# Table of band gaps for crystals that contain tin

For 11 crystals that contain tin, this entry gives band gaps as obtained from PW91 calculations in PySCF. Structural relaxation preceded these calculations and was done with PBEsol. Unlike the other columns, the mean atomic mass requires no calculation beyond the formula.

| crystal | structure | band gap (eV) | mean atomic mass (u) |
|---|---|---|---|
| GeSn | I-4m2 | 0.00 | 95.7 |
| LaSn3 | Cu3Au type | 0.00 | 123.8 |
| Gd2AuSn4 | P-4m2 | 0.00 | 140.9 |
| Si3Sn5 | P3m1 | 0.00 | 84.7 |
| VSn2 | P6_422 | 0.00 | 96.1 |
| TiNiSn | half-Heusler | 0.50 | 75.1 |
| SrTi2SnO6 | P4mm | 1.28 | 39.8 |
| Rb2SnBr4Cl2 | I4/mmm | 1.32 | 75.6 |
| SnC | P6_3mc | 1.71 | 65.4 |
| ZrSnPb2O6 | Pmm2 | 2.25 | 72.0 |
| Rb2SnCl6 | Fm-3m | 2.42 | 55.8 |

The band gap and the mean atomic mass mostly move in opposite directions in this table. ZrSnPb2O6 runs against this tendency: its band gap of 2.25 eV is larger than that of SrTi2SnO6 (1.28 eV), yet its mean atomic mass, 72.0 u, is higher than the 39.8 u of SrTi2SnO6.